Table of gap between filled and empty levels and defect formation energy for oxygen interstitials

This table holds gap between filled and empty levels and defect formation energy for 11 oxygen interstitials, each obtained from PBEsol calculations run in VASP 6.6.1.

\begin{tabular}{lrrrr}
\hline
crystal & crystal structure & defect & gap between filled and empty levels (eV) & defect formation energy (eV) \\
\hline
HfGeO4 & I4\_1/a & O interstitial, cell of 25 atoms & 4.14 & 2.166 \\
LiBO2 & I-42d & O interstitial, cell of 33 atoms & 5.41 & 2.799 \\
AlP & wurtzite & O interstitial, cell of 49 atoms & 1.64 & -1.898 \\
Al2O3 & R-3c & O interstitial, cell of 41 atoms & 4.69 & 3.534 \\
C & diamond & O interstitial, cell of 33 atoms & 3.75 & 7.552 \\
Zr3HfO8 & I-42m & O interstitial, cell of 25 atoms & 3.93 & 1.862 \\
BaTiO3 & P4mm & O interstitial, −1\% biaxial strain in the (001) plane, cell of 31 atoms & 1.73 & 1.729 \\
Na3Ag3I2O2 & P-4m2 & O interstitial, cell of 31 atoms & 0.54 & 0.167 \\
Ba2ZrTiO6 & Pmm2 & O interstitial, cell of 41 atoms & 2.39 & 0.968 \\
ZrHfO4 & Cmmm & O interstitial, cell of 25 atoms & 3.59 & 1.113 \\
Ge & P6\_3/mmc & O interstitial, cell of 37 atoms & 0.00 & -1.455 \\
\hline
\end{tabular}

The defect formation energy ranges from −1.898 eV for the O interstitial in AlP to 7.552 eV for the O interstitial in C. Where the gap between filled and empty levels is larger, the defect formation energy is usually higher too. The O interstitial in HfGeO4 and the O interstitial in C go against this: the O interstitial in HfGeO4 has the larger gap between filled and empty levels (4.14 eV against 3.75 eV), yet its defect formation energy is lower, 2.166 eV against 7.552 eV. Energies are given for neutral defects, with atoms exchanged with the pure elements.